### Films with (111) faces and their calculated work function and mean nearest-neighbour distance

Table 1 gives calculated values of work function and mean nearest-neighbour distance for 16 films with (111) faces. The calculations used PBEsol and were run in the unnamed plane-wave code.

| crystal | crystal structure | film | work function (eV) | mean nearest-neighbour distance (Å) |
|---|---|---|---|---|
| MnBe3(111) | Cu3Au type | 9.3 Å | 5.32 | 2.1959 |
| Fe2Co3Ni3(111) | – | 8 Å, Co at the surface | 5.17 | 2.4186 |
| Co(111) | Fd-3m | 5.6 Å | 5.13 | 2.3195 |
| Cu2Ru3(111) | – | 11 Å, Cu at the surface | 4.83 | 2.6166 |
| Ag(111) | fcc | 11.7 Å | 4.65 | 2.8666 |
| ScAl3(111) | Cu3Au type | 14.1 Å | 4.36 | 2.8471 |
| TiGa3(111) | Cu3Au type | 11.4 Å | 4.35 | 2.6905 |
| W(111) | bcc | 5.5 Å | 4.28 | 2.5356 |
| In8Ag3Au(111) | Pm-3m | 3.8 Å | 4.22 | 2.7726 |
| AuSn2(111) | fluorite | 15.4 Å | 4.12 | 2.8662 |
| Mo(111) | bcc | 8.1 Å | 4.12 | 2.5573 |
| In(111) | bcc | 4.3 Å | 3.99 | 3.2272 |
| Th2Sn3Pb3(111) | – | 11 Å, Sn at the surface | 3.89 | 3.2487 |
| ThTl3(111) | – | 11 Å, Th at the surface | 3.76 | 3.2511 |
| Th3Na(111) | Cu3Au type | 14.3 Å | 3.54 | 3.3852 |
| LaCeAl6(111) | – | 10 Å, La at the surface | 3.21 | 2.8694 |

The work function ranges from 3.21 eV for LaCeAl6(111) to 5.32 eV for MnBe3(111). Crystals with a larger work function tend to have a smaller mean nearest-neighbour distance.

A counterexample is found in Ag(111) and Mo(111). With 4.65 eV against 4.12 eV, Ag(111) has the larger work function. With 2.8666 Å against 2.5573 Å, its mean nearest-neighbour distance is still larger than that of Mo(111). The 3 crystals that contain thorium have a mean work function of 3.73 eV. The remaining crystals average 4.44 eV.